## Crystals that contain lanthanum: minimum direct gap and electronic permittivity

Below are minimum direct gap and electronic permittivity of 10 crystals that contain lanthanum. The values come from PBE calculations run in VASP.

<table>
<tr><th>crystal</th><th>minimum direct gap (eV)</th><th>electronic relative permittivity</th></tr>
<tr><td>NaLaTi2O6 (P4/mmm)</td><td>2.2</td><td>6.316</td></tr>
<tr><td>Cs2LiLaCl6 (Fm-3m)</td><td>4.6</td><td>2.839</td></tr>
<tr><td>LaScO3 (P-3m1)</td><td>3.0</td><td>5.033</td></tr>
<tr><td>KLaTi2O6 (Amm2)</td><td>2.5</td><td>6.098</td></tr>
<tr><td>La2WO6 (R-3)</td><td>3.1</td><td>3.876</td></tr>
<tr><td>LaScF6 (P2/m)</td><td>4.8</td><td>2.640</td></tr>
<tr><td>LaCuSO (P4/nmm)</td><td>1.7</td><td>7.376</td></tr>
<tr><td>La2O3 (P-3m1)</td><td>4.0</td><td>4.754</td></tr>
<tr><td>La2BeP2Te (P-6m2)</td><td>1.8</td><td>7.878</td></tr>
<tr><td>LaAgO2 (P6_3/mmc)</td><td>2.9</td><td>4.721</td></tr>
</table>

Electronic permittivity and minimum direct gap tend to move in opposite directions: where electronic permittivity is higher, minimum direct gap is usually smaller. LaScO3 and LaAgO2 break the pattern. Electronic permittivity: 5.033 for LaScO3, 4.721 for LaAgO2. Minimum direct gap: 3.0 eV for LaScO3, 2.9 eV for LaAgO2, so the minimum direct gap of LaScO3 is larger. LaScF6 has the largest minimum direct gap, 4.8 eV. LaCuSO has the smallest, 1.7 eV.